### A table of minimum direct gaps for crystals that contain oxygen

For 9 crystals that contain oxygen, the minimum direct gaps were calculated with LDA in SIESTA 5.4.2, and the results are collected below. Before these calculations, the structures were relaxed with rev-vdW-DF2, which is not the method used for the values themselves. The mean atomic mass listed here follows from the formula and is not an outcome of the calculations.

```
crystal             minimum direct gap (eV)  mean atomic mass (u)
CdPbO2 (P4mm)                          1.56                  87.9
GaTlO2 (P4mm)                          1.36                  76.5
TaAlPb2O6 (P4/mmm)                     1.34                  71.8
CdSn5O6 (P4mm)                         1.00                  66.8
ZnSn5O6 (P4mm)                         1.36                  62.9
ZnSnO2 (Cm)                            2.01                  54.0
WO2F2 (Cmcm)                           3.57                  50.8
V2PbO6 (C2/m)                          2.06                  45.0
ZnGeO2 (Cmc2_1)                        2.07                  42.5
```

On the whole, the mean atomic mass is lower where the minimum direct gap is larger, although the rule is not strict. Not every pair fits, however. Compared with CdSn5O6, CdPbO2 has the larger minimum direct gap, 1.56 eV against 1.00 eV, and still its mean atomic mass of 87.9 u is higher than the 66.8 u of CdSn5O6. Among these crystals, CdSn5O6 has the smallest minimum direct gap, 1.00 eV, and WO2F2 the largest, 3.57 eV.